For 9 films with (0001) faces we calculated the mean nearest-neighbour distance and surface energy with PBEsol in the unnamed plane-wave code. The values are set out in the following table.

| crystal | crystal structure | film | mean nearest-neighbour distance (Å) | surface energy (J/m²) |
|---|---|---|---|---|
| TaGe2(0001) | P6_222 | 13.5 Å | 2.61 | 2.0 |
| Cu3Sn(0001) | P6_3/mmc | 6.4 Å | 2.61 | 1.2 |
| Ti(0001) | P6/mmm | 14.9 Å | 2.64 | 2.1 |
| Ti4Al3(0001) | P6_3/m | 4.5 Å | 2.74 | 1.9 |
| Te(0001) | P3_221 | 10.0 Å | 2.80 | 0.5 |
| Pt2Bi3Sb(0001) | R-3 | 4.0 Å | 2.82 | 0.5 |
| ThCd3(0001) | P6_3/mmc | 4.9 Å | 3.04 | 1.0 |
| SnPb3(0001) | P6_3/mmc | 5.6 Å | 3.18 | 0.3 |
| Na3Bi(0001) | P6_3/mmc | 8.4 Å | 3.28 | 0.4 |

The highest surface energy belongs to Ti(0001) (2.1 J/m²) and the lowest to SnPb3(0001) (0.3 J/m²). The data suggest that the mean nearest-neighbour distance is generally smaller for crystals with a higher surface energy. Ti(0001) and Cu3Sn(0001) are an exception: the surface energy of Ti(0001) is higher (2.1 J/m² against 1.2 J/m²), but its mean nearest-neighbour distance of 2.64 Å is larger than that of Cu3Sn(0001) (2.61 Å).